The table below lists the surface energy and mean nearest-neighbour distance of 16 films that contain cobalt, which we calculate with EAM in LAMMPS.

```
crystal             crystal structure   film  surface energy (J/m²)  mean nearest-neighbour distance (Å)
CoAu(110)                      P4/mmm  5.9 Å                    1.4                               2.6129
CoNiPd2(110)                     Pmmm  6.4 Å                    1.6                               2.5915
CoNi2Cu3(110)                    Pmmm  6.2 Å                    1.6                               2.4938
Fe5Co4Ni(110)                  P4/mmm  5.9 Å                    1.7                               2.4289
Fe6Co5Ni(010)                    Cmmm  5.9 Å                    1.7                               2.4290
FeCo(010)                        Imma  5.9 Å                    1.8                               2.4273
CoCu4(100)                       C2/m  7.3 Å                    1.8                               2.4887
FeCo2Pd(110)                     P4mm  3.7 Å                    1.9                               2.4522
Al3Co(11-20)                     R-3m  5.6 Å                    1.9                               2.5039
Fe3Co3NiPd2(10-10)               P31m  7.7 Å                    1.9                               2.4827
FeCo4(110)                     I4/mmm  7.1 Å                    2.0                               2.4890
Ta5CoMo4(110)                  P4/mmm  9.0 Å                    2.1                               2.7018
Co2Cu3(001)                      Immm  6.3 Å                    2.3                               2.5000
Co2Ni2Pt(11-20)                   R3m  3.9 Å                    2.4                               2.4743
Co4NiPt2(100)                    C2/m  4.2 Å                    2.5                               2.4753
FeCo2Pt3(110)                  P4/mmm  5.6 Å                    2.6                               2.5625
```

The table places FeCo2Pt3(110) at one end of the surface energy range, with 2.6 J/m², and CoAu(110) at the other, with 1.4 J/m². We find no clear link between surface energy and mean nearest-neighbour distance in these data. The 3 crystals that contain platinum have a mean surface energy of 2.5 J/m², the others one of 1.8 J/m².